**Crystals of three elements: maximum atomic spin moments**

Here we look at 11 crystals of three elements. The table shows their maximum atomic spin moments. We calculated these values with r2SCAN, using VASP 6.6.1. Keep in mind how the structures were prepared. They were relaxed earlier with PBEsol. The column with the mean atomic mass needs no calculation. You can get it from the formula alone.

<table>
<tr><th>crystal</th><th>max. spin moment of an atom (μB)</th><th>mean atomic mass (u)</th></tr>
<tr><td>CeY2H9 (P-3m1)</td><td>0.903</td><td>27.3</td></tr>
<tr><td>CoNi3H4 (Pm-3m)</td><td>1.688</td><td>29.9</td></tr>
<tr><td>TaV3O8 (Amm2)</td><td>1.692</td><td>38.5</td></tr>
<tr><td>Cr2FeS4 (spinel)</td><td>3.200</td><td>41.2</td></tr>
<tr><td>Hf3VO8 (Pmmm)</td><td>1.068</td><td>59.5</td></tr>
<tr><td>LaCeCl6 (P-6)</td><td>0.975</td><td>61.5</td></tr>
<tr><td>MnRu3Ge4 (R3)</td><td>3.408</td><td>81.1</td></tr>
<tr><td>Mn2AuSi (P4/mmm)</td><td>2.965</td><td>83.7</td></tr>
<tr><td>Al3CoIr2 (C2/m)</td><td>0.853</td><td>87.4</td></tr>
<tr><td>Fe2RuPb (Heusler)</td><td>2.728</td><td>105.0</td></tr>
<tr><td>TlFe3Te3 (P6_3/m)</td><td>2.463</td><td>107.8</td></tr>
</table>

The maximum atomic spin moment is largest for MnRu3Ge4. Its value is 3.408 μB. The maximum atomic spin moment is smallest for Al3CoIr2. Its value is 0.853 μB. Next, compare the maximum atomic spin moment with the mean atomic mass. In this table, the two show no clear relation. Take the 3 crystals that contain iron. Their maximum atomic spin moment averages 2.797 μB. The other crystals average 1.694 μB.